### Minimum direct gap and minimum optical phonon frequency for a set of crystals of space group P-1

Here are calculated values for 9 crystals of space group P-1, covering minimum direct gap and minimum optical phonon frequency, obtained with r2SCAN+D3(BJ) using the unnamed plane-wave code. The mean atomic mass column comes straight from the chemical formula rather than from the calculations.

```
crystal	mean atomic mass (u)	minimum direct gap (eV)	min. optical phonon at Γ (cm⁻¹)
C4S3Br4	42	1.610	21.90
H6Se4C13	21	1.872	23.64
H5C9Cl	10	1.271	25.05
C8NCl4	19	1.263	32.04
H3C4N	8	0.222	35.79
H10C15O2	8	1.891	37.07
H4C8N	9	1.605	52.46
N	14	7.827	54.82
H5C9SClO	12	1.432	56.93
```

The minimum direct gap is largest for N, at 7.827 eV, and smallest for H3C4N, at 0.222 eV. Sorting by minimum direct gap tells little about the mean atomic mass here, as the two do not appear to be related.

Despite a very similar minimum direct gap, 1.610 eV and 1.605 eV, the mean atomic mass of C4S3Br4 (42 u) is clearly different from that of H4C8N (9 u). The mean minimum direct gap is 1.382 eV over the 6 crystals that contain hydrogen and 3.567 eV over the others.